For 6 point defects in crystals that contain selenium, maximum shift of a host atom and gap between filled and empty levels were computed at the rVV10 level using the unnamed plane-wave code and are summarized in the table.

\begin{tabular}{lrrrr}
\hline
crystal & crystal structure & defect & max. shift of a host atom (Å) & gap between filled and empty levels (eV) \\
\hline
Bi4Te3Se3 & R3m & Se-on-Bi antisite (site 1 of 4), cell of 30 atoms & 0.266 & 0.0 \\
Mo2TeSeS2 & P3m1 & Mo-on-Te antisite, cell of 24 atoms & 0.089 & 0.0 \\
Mo4Te7Se & Cm & Mo vacancy (site 4 of 4), cell of 23 atoms & 0.411 & 0.0 \\
Ge3SnSe3S & Pm & Sn-on-Se antisite (next to 3 Ge), cell of 32 atoms & 0.281 & 0.1 \\
GeSnSe2 & Pmn2\_1 & Se vacancy (next to 3 Ge), cell of 31 atoms & 0.517 & 0.3 \\
Ge4TeSe2S & Pm & S-on-Se antisite (site 1 of 2), cell of 32 atoms & 0.098 & 0.7 \\
\hline
\end{tabular}

No correlation between gap between filled and empty levels and maximum shift of a host atom can be identified from these values. Mean maximum shift of a host atom: 0.156 Å for the 3 crystals that contain sulfur, 0.398 Å for the rest. The Se vacancy in GeSnSe2 has the largest maximum shift of a host atom in the table (0.517 Å), and the Mo-on-Te antisite in Mo2TeSeS2 has the smallest maximum shift of a host atom (0.089 Å).